## Calculated density and volume per atom for crystals of space group P6_3/mmc that contain nitrogen

The workflow computed density and volume per atom for 11 crystals of space group P6_3/mmc that contain nitrogen. It used WC as the method and SIESTA 5.4.2 as the program. The results are collected in the following table. Unlike the other values, the mean atomic mass requires no calculation. The formula determines it.

<table>
<tr><th>crystal</th><th>mean atomic mass (u)</th><th>density (g/cm³)</th><th>volume per atom (Å³)</th></tr>
<tr><td>AlN</td><td>20</td><td>3.4</td><td>9.86</td></tr>
<tr><td>Ti4AlN3</td><td>33</td><td>4.8</td><td>11.17</td></tr>
<tr><td>VZn3N3</td><td>41</td><td>5.8</td><td>11.78</td></tr>
<tr><td>TiMoN2</td><td>43</td><td>7.3</td><td>9.72</td></tr>
<tr><td>YN</td><td>51</td><td>5.1</td><td>16.85</td></tr>
<tr><td>MoN</td><td>55</td><td>9.2</td><td>9.93</td></tr>
<tr><td>AlSn2N</td><td>70</td><td>6.2</td><td>18.73</td></tr>
<tr><td>GaSn2N</td><td>80</td><td>7.0</td><td>19.11</td></tr>
<tr><td>InSn2N</td><td>92</td><td>7.3</td><td>20.82</td></tr>
<tr><td>Ba3AgN</td><td>107</td><td>5.6</td><td>31.78</td></tr>
<tr><td>Ba3BiN</td><td>127</td><td>6.4</td><td>33.07</td></tr>
</table>

The largest volume per atom in the table is that of Ba3BiN, 33.07 Å³. The smallest is that of TiMoN2, 9.72 Å³. The volume per atom and the mean atomic mass mostly rise together. Where the volume per atom is larger, the mean atomic mass is usually higher too. Compare Ti4AlN3 with TiMoN2. The volume per atom is 11.17 Å³ for Ti4AlN3 and 9.72 Å³ for TiMoN2, so it is larger for Ti4AlN3. The mean atomic mass is 33 u for Ti4AlN3 and 43 u for TiMoN2, which is lower for Ti4AlN3. Another exception is VZn3N3 compared with MoN. VZn3N3 has the larger volume per atom, at 11.78 Å³ against 9.93 Å³. Its mean atomic mass is nonetheless lower, at 41 u against 55 u.